Here are 10 crystals that contain tellurium, with their minimum direct gap, formation energy and volume per atom as calculated with r2SCAN using the unnamed code.

| crystal | structure | minimum direct gap (eV) | formation energy (eV/atom) | volume per atom (Å³) |
|---|---|---|---|---|
| Cd3Hg2Te5 | R3m | 0.3 | -0.4183 | 35.35 |
| Y2BeAs2Te | P-6m2 | 1.9 | -1.0789 | 29.61 |
| Pb3Te2Se | P3m1 | 1.3 | -0.3770 | 43.13 |
| Cd2Pb2Te3Se | P3m1 | 1.7 | -0.4572 | 39.02 |
| GaCuTeSe | I2_12_12_1 | 0.5 | -0.4368 | 24.53 |
| MoTe3O12 | P4/m | 1.5 | -1.1260 | 12.81 |
| LaBiTeO2 | I4mm | 1.5 | -2.1131 | 21.33 |
| BaLiBiTeO6 | F-43m | 2.1 | -1.7566 | 12.67 |
| In2Cu2Te3S | C2 | 0.4 | -0.4184 | 27.80 |
| MgHg3Te4 | P-43m | 0.3 | -0.4022 | 35.05 |

Pb3Te2Se tops the list for formation energy with -0.3770 eV/atom, while LaBiTeO2 comes last with -2.1131 eV/atom. Where the volume per atom is larger, the formation energy is mostly higher too. The tendency has exceptions, among them Y2BeAs2Te and GaCuTeSe. Although the volume per atom of Y2BeAs2Te is larger, at 29.61 Å³ against 24.53 Å³, its formation energy is lower: -1.0789 eV/atom against -0.4368 eV/atom. Split the table in two. The 3 crystals that contain oxygen average -1.6652 eV/atom in formation energy, the remainder -0.5127 eV/atom.